Using VASP with PBEsol, we computed the degree of spin polarisation near the Fermi level and maximum atomic spin moment of 8 crystals of space group P-6m2 that contain gold. The results are listed in the table.

| crystal | degree of spin polarisation (%) | max. spin moment of an atom (μB) |
|---|---|---|
| Co2AgAu | 75 | 1.822 |
| CoAu2Sn | 72 | 1.812 |
| Ni6AuHg | 66 | 0.408 |
| In3Co4Au | 65 | 1.849 |
| Co3Au3Sn2 | 60 | 1.130 |
| In3Ni4Au | 55 | 0.575 |
| LaNi4Au | 42 | 0.258 |
| Mn2CoAuGe2 | 17 | 3.026 |

The maximum atomic spin moment and the degree of spin polarisation near the Fermi level did not appear to be related in any clear way. Splitting the table into the 3 crystals that contain nickel and the rest gave a mean maximum atomic spin moment of 0.414 μB for the first group and 1.928 μB for the second.